**Crystals that contain silicon, calculated density of states near the Fermi level and Fermi velocity**

Calculated density of states near the Fermi level and Fermi velocity of 13 crystals that contain silicon (PBE, GPAW). The mean atomic mass requires no calculation, only the formula.

```json
[
  {"crystal": "HfWSi", "structure": "half-Heusler", "mean atomic mass (u)": 130.1, "DOS within 0.2 eV of the Fermi level (states/eV per atom)": 0.98, "mean Fermi velocity (×10⁵ m/s)": 2.03},
  {"crystal": "HfTaSi2", "structure": "Pmmm", "mean atomic mass (u)": 103.9, "DOS within 0.2 eV of the Fermi level (states/eV per atom)": 0.51, "mean Fermi velocity (×10⁵ m/s)": 5.89},
  {"crystal": "HfSi", "structure": "NiAs type", "mean atomic mass (u)": 103.3, "DOS within 0.2 eV of the Fermi level (states/eV per atom)": 0.33, "mean Fermi velocity (×10⁵ m/s)": 4.73},
  {"crystal": "HfTaSiC", "structure": "P4/mmm", "mean atomic mass (u)": 99.9, "DOS within 0.2 eV of the Fermi level (states/eV per atom)": 0.39, "mean Fermi velocity (×10⁵ m/s)": 5.75},
  {"crystal": "IrRuSiGe", "structure": "P4mm", "mean atomic mass (u)": 98.5, "DOS within 0.2 eV of the Fermi level (states/eV per atom)": 0.50, "mean Fermi velocity (×10⁵ m/s)": 4.73},
  {"crystal": "TaNbSi2", "structure": "Amm2", "mean atomic mass (u)": 82.5, "DOS within 0.2 eV of the Fermi level (states/eV per atom)": 0.39, "mean Fermi velocity (×10⁵ m/s)": 6.78},
  {"crystal": "NbWSiC", "structure": "P4/mmm", "mean atomic mass (u)": 79.2, "DOS within 0.2 eV of the Fermi level (states/eV per atom)": 0.60, "mean Fermi velocity (×10⁵ m/s)": 5.36},
  {"crystal": "HfVSiC", "structure": "P4/mmm", "mean atomic mass (u)": 67.4, "DOS within 0.2 eV of the Fermi level (states/eV per atom)": 0.70, "mean Fermi velocity (×10⁵ m/s)": 2.94},
  {"crystal": "HfSiCN", "structure": "P4/mmm", "mean atomic mass (u)": 58.1, "DOS within 0.2 eV of the Fermi level (states/eV per atom)": 0.28, "mean Fermi velocity (×10⁵ m/s)": 8.03},
  {"crystal": "TiSiSnC", "structure": "P3m1", "mean atomic mass (u)": 51.7, "DOS within 0.2 eV of the Fermi level (states/eV per atom)": 0.78, "mean Fermi velocity (×10⁵ m/s)": 1.88},
  {"crystal": "Mn2CoSi", "structure": "F-43m", "mean atomic mass (u)": 49.2, "DOS within 0.2 eV of the Fermi level (states/eV per atom)": 0.75, "mean Fermi velocity (×10⁵ m/s)": 1.37},
  {"crystal": "CoSi", "structure": "rock salt", "mean atomic mass (u)": 43.5, "DOS within 0.2 eV of the Fermi level (states/eV per atom)": 0.77, "mean Fermi velocity (×10⁵ m/s)": 4.24},
  {"crystal": "V2SiN", "structure": "P4/mmm", "mean atomic mass (u)": 36.0, "DOS within 0.2 eV of the Fermi level (states/eV per atom)": 0.94, "mean Fermi velocity (×10⁵ m/s)": 3.30}
]
```

Where the density of states near the Fermi level is higher, the Fermi velocity is mostly lower. The trend does not hold for HfTaSi2 and HfSi. HfTaSi2 has the higher density of states near the Fermi level, 0.51 states/eV per atom against 0.33 states/eV per atom, but its Fermi velocity is higher, 5.89 ×10⁵ m/s against 4.73 ×10⁵ m/s. The highest density of states near the Fermi level belongs to HfWSi, at 0.98 states/eV per atom. The lowest density of states near the Fermi level belongs to HfSiCN, at 0.28 states/eV per atom. Some of these crystals exist only on paper, and calculations of this kind do not show which can be made.